Computed values of the change in volume per atom, distance to the site's neighbours and maximum gap near the Fermi level are given for 14 sodium-doped crystals. We used PBEsol within the unnamed code.

| crystal | crystal structure | defect | change in volume (%) | mean distance to neighbours (Å) | max. gap near the Fermi level (eV) |
|---|---|---|---|---|---|
| KPd2O3 | R-3m | Na-doped, cell of 48 atoms | −1.07 | 2.6309 | 0.23 |
| Li2S | antifluorite | Na-doped, cell of 48 atoms | 1.79 | 2.5943 | 3.23 |
| ZnTe | wurtzite | Na-doped, cell of 36 atoms | 1.55 | 2.8676 | 1.22 |
| CdTe | zinc blende | Na-doped, cell of 32 atoms | 0.71 | 2.9446 | 0.77 |
| SiO2 | P3_221 | Na-doped, cell of 27 atoms | 6.90 | 2.2570 | 2.46 |
| SrTiO3 | I4/mcm | Na-doped, cell of 40 atoms | −0.14 | 2.7821 | 1.91 |
| K2PdCl4 | P4/mmm | Na-doped, cell of 28 atoms | −2.19 | 3.0771 | 1.87 |
| LaAlO3 | R-3c | Na-doped, cell of 40 atoms | −0.74 | 2.7263 | 4.01 |
| SiN2 | Pa-3 | Na-doped, cell of 48 atoms | 2.60 | 2.1227 | 4.55 |
| ZnS | wurtzite | Na-doped, cell of 36 atoms | 1.66 | 2.5644 | 2.12 |
| SnPb5Te4S2 | Pm | Na-doped, cell of 24 atoms | −1.34 | 3.0882 | 0.21 |
| CdSbS2Br | C2/m | Na-doped, cell of 30 atoms | −0.06 | 2.8160 | 1.60 |
| LiInTe2 | I-42d | Na-doped, cell of 32 atoms | 2.21 | 2.9499 | 1.43 |
| PbTe | rock salt | Na-doped, cell of 32 atoms | −1.05 | 3.2170 | 0.59 |

Crystals with a larger distance to the site's neighbours tend to have a smaller maximum gap near the Fermi level. The trend is not strict. An exception appears for Na-doped K2PdCl4 and Na-doped KPd2O3. Their distances to the site's neighbours are 3.0771 Å and 2.6309 Å, so the distance to the site's neighbours of Na-doped K2PdCl4 is larger. Their maximum gaps near the Fermi level are 1.87 eV and 0.23 eV, so the maximum gap near the Fermi level of Na-doped K2PdCl4 is larger. Among these crystals, the maximum gap near the Fermi level is largest for Na-doped SiN2 (4.55 eV). It is smallest for Na-doped SnPb5Te4S2 (0.21 eV).